Below are the work function and energy above the bulk of 7 sheets that contain sulfur. All values were calculated with PBE+D3(BJ) using VASP 6.6.1.

```
crystal,form,work function (eV),energy above the bulk (J/m²)
ZrMoS4,2 layers,6.15,0.53
ScNbS4,single layer,6.07,0.48
ScNbSe2S2,single layer,5.75,0.39
TaW3S8,2 layers,5.68,0.62
Hf3TaSe5S3,single layer,5.07,0.45
GaTlTeS,2 layers,4.56,0.33
ReMo2S6,single layer,4.23,0.57
```

Of the crystals in the table, TaW3S8 has the highest energy above the bulk, at 0.62 J/m², and GaTlTeS the lowest, at 0.33 J/m². As far as this table goes, the work function and the energy above the bulk look unrelated. The work function barely separates ScNbSe2S2 from TaW3S8, at 5.75 eV and 5.68 eV, while the energy above the bulk does, at 0.39 J/m² and 0.62 J/m².